# Distance to the site's neighbours and change in volume per atom across a set of point defects in crystals that contain germanium

Calculated with PBE in GPAW, the distance to the site's neighbours and change in volume per atom of 12 point defects in crystals that contain germanium are collected in the table below.

| crystal | crystal structure | defect | mean distance to neighbours (Å) | change in volume (%) |
|---|---|---|---|---|
| Ge | P6_3/mmc | 25% N, −2% biaxial strain in the (0001) plane | 2.23 | -15.61 |
| GeSeS | Cc | 25% Ga | 2.40 | -3.70 |
| CaGe2 | CdI2 type | Ti-doped, cell of 27 atoms | 2.77 | -2.02 |
| Si2Ge2SnC | P3m1 | Al-doped, cell of 36 atoms | 1.96 | -2.01 |
| Si4Ge | R-3m | P-doped, cell of 30 atoms | 2.37 | -0.67 |
| Ca2Ge | I4/mmm | Na-doped, +1.5% biaxial strain in the (001) plane, cell of 24 atoms | 3.20 | -0.40 |
| LaIrGe3 | I4mm | 16.7% Ga | 2.62 | -0.04 |
| ZnGeN2 | P3m1 | 25% Al | 1.92 | 0.43 |
| Si4Ge3C | Pm | B-doped, cell of 32 atoms | 2.13 | 0.48 |
| Si5Ge | P3m1 | 2.5% In | 2.55 | 1.20 |
| SiGe2Sn | P3m1 | Sb-doped, cell of 36 atoms | 2.75 | 1.76 |
| GeO2 | P4_2/mnm | P-doped, cell of 24 atoms | 2.22 | 8.43 |

At 8.43 %, the change in volume per atom of P-doped GeO2 is the largest in the set. That of Ge with 25% N, -15.61 %, is the smallest. Across this set, the change in volume per atom does not follow the distance to the site's neighbours in any clear way.